I calculated volume per atom and minimum direct gap for 13 crystals of two elements with PBEsol+D3(BJ), using the unnamed plane-wave code. The results are collected in the table below. The column with the mean atomic mass comes from the formulas, not from the calculations.

| crystal | structure | mean atomic mass (u) | volume per atom (Å³) | minimum direct gap (eV) |
|---|---|---|---|---|
| GaN | zinc blende | 41.87 | 11.187 | 1.8 |
| SiGe | zinc blende | 50.36 | 20.752 | 1.9 |
| WS2 | R3m | 82.65 | 16.416 | 2.0 |
| TiO2 | I4_1/amd | 26.62 | 11.139 | 2.5 |
| SO2 | Aea2 | 21.35 | 16.852 | 3.2 |
| TiO2 | Fd-3m | 26.62 | 23.946 | 3.4 |
| BP | zinc blende | 20.89 | 11.303 | 3.4 |
| MgO2 | Pa-3 | 18.77 | 9.265 | 4.2 |
| Al2O3 | R3m | 20.39 | 8.963 | 4.2 |
| ZrO2 | CdI2 type | 41.07 | 13.512 | 4.3 |
| Al2O3 | C2/m | 20.39 | 9.276 | 5.0 |
| Al2O3 | R-3 | 20.39 | 8.842 | 6.0 |
| Al2O3 | R-3c | 20.39 | 8.433 | 6.2 |

- The minimum direct gap and the mean atomic mass tend to move in opposite directions: a larger minimum direct gap usually comes with a lower mean atomic mass.
- An exception is ZrO2: its minimum direct gap (4.3 eV) is larger than that of BP (3.4 eV), yet its mean atomic mass (41.07 u) is higher than that of BP (20.89 u).
- I record a further deviation for Al2O3 (C2/m) relative to MgO2: the minimum direct gap of Al2O3 (C2/m) (5.0 eV) is larger than that of MgO2 (4.2 eV), whereas the mean atomic mass of Al2O3 (C2/m) (20.39 u) is higher than that of MgO2 (18.77 u).
- Averaged over the 4 crystals that contain aluminium, the minimum direct gap is 5.3 eV, against 3.0 eV for the remaining ones.